This table lists the Grüneisen parameter, volume per atom and entropy at 298 K of 9 crystals of three elements, calculated with PET-OMAD-S in UPET 0.3.1.

```
crystal   structure  Grüneisen parameter at 300 K  volume per atom (Å³)  entropy at 298 K (J/(K·mol of atoms))
Cu6AuPt       Fm-3m                           2.5                 12.52                                   35.2
Al4RuOs        Cmmm                           1.7                 13.73                                   23.2
TiAlCu         I4mm                           1.7                 14.09                                   28.0
HfGeO4       I4_1/a                           1.1                 10.22                                   17.1
VSiGe          I4mm                           1.7                 13.35                                   23.9
TiV2B6         R-3m                           1.7                  7.88                                   10.2
Cd4TeSe3      P-43m                           0.4                 29.60                                   44.4
MgZn2Te3      I-4m2                           0.9                 29.70                                   40.4
ScAlIr2      P4/mmm                           1.8                 14.71                                   28.7
```

As a tendency, the entropy at 298 K is higher for crystals whose volume per atom is larger. One case that departs from this is Al4RuOs, whose volume per atom of 13.73 Å³ exceeds the 12.52 Å³ of Cu6AuPt, while its entropy at 298 K of 23.2 J/(K·mol of atoms) is lower than the 35.2 J/(K·mol of atoms) of Cu6AuPt.